Calculated density and volume per atom are given for 10 crystals of space group P6_3/mcm. The calculations were done with MACE-MPA-0 in MACE. The mean atomic mass is not a result of the calculations. It follows from the formula.

```
crystal   density (g/cm³)  volume per atom (Å³)  mean atomic mass (u)
Nb3W2Si3              9.7                 15.61                  91.3
Ti5Si3                4.3                 15.49                  40.4
Hf3V2Al3              8.6                 17.42                  89.8
In2CO3                4.8                 16.57                  48.3
La5Ge3                6.3                 29.92                 114.1
Ca6GaN5               3.0                 17.51                  31.7
Hf5GaSn3             11.7                 20.77                 146.5
Zr5SiSb3              7.4                 21.08                  94.4
Li2CS3                2.1                 15.97                  20.3
La5Sn3                6.4                 33.87                 131.3
```

When the crystals are compared, a higher mean atomic mass is usually matched by a larger volume per atom. Nb3W2Si3 is an exception. Its mean atomic mass is higher than that of Ca6GaN5 (91.3 u against 31.7 u). Yet its volume per atom, 15.61 Å³, is smaller than that of Ca6GaN5, 17.51 Å³. Of all entries, the volume per atom of La5Sn3 is largest (33.87 Å³). That of Ti5Si3 is smallest (15.49 Å³).